Below are the elastic constant C12, volume per atom, Young's modulus and elastic constant C13 of 10 crystals of space group P-4m2. All values come from calculations with PET-OMat-S in UPET.

| crystal | C12 (GPa) | volume per atom (Å³) | Young's modulus (GPa) | C13 (GPa) |
|---|---|---|---|---|
| MnFeNi3Cu3 | 130.64 | 11.647 | 166 | 129.49 |
| MnAl2FeSn2 | 55.67 | 17.221 | 107 | 34.31 |
| BeCuS2 | 46.85 | 15.962 | 81 | 71.17 |
| Y2MnIrPb2 | 42.53 | 23.763 | 73 | 53.89 |
| Na2MnCoAs2 | 19.22 | 18.296 | 66 | 26.76 |
| KLiZrN2 | 57.25 | 17.879 | 62 | 21.37 |
| AgGaS2 | 29.46 | 22.041 | 61 | 51.78 |
| KNbCuN2 | 68.81 | 17.524 | 54 | 19.53 |
| LuMgAl3In3 | 31.98 | 21.442 | 53 | 43.02 |
| In6Sb5P | 20.09 | 34.709 | 50 | 31.50 |

The volume per atom and the elastic constant C12 tend to move in opposite directions: crystals with a larger volume per atom mostly show a lower elastic constant C12. With a volume per atom of 23.763 Å³, Y2MnIrPb2 exceeds Na2MnCoAs2 (18.296 Å³) in this respect, yet the elastic constant C12 of Y2MnIrPb2, 42.53 GPa, is higher than that of Na2MnCoAs2, 19.22 GPa.

A further case runs counter to this pattern. Of the two, KLiZrN2 has the larger volume per atom (17.879 Å³, against 15.962 Å³ for BeCuS2), and still its elastic constant C12 is higher, with 57.25 GPa compared with 46.85 GPa. Of the entries, 3 contain copper, and their mean volume per atom is 15.044 Å³, compared with 22.193 Å³ for the remaining crystals. The largest volume per atom in the table belongs to In6Sb5P (34.709 Å³), the smallest to MnFeNi3Cu3 (11.647 Å³).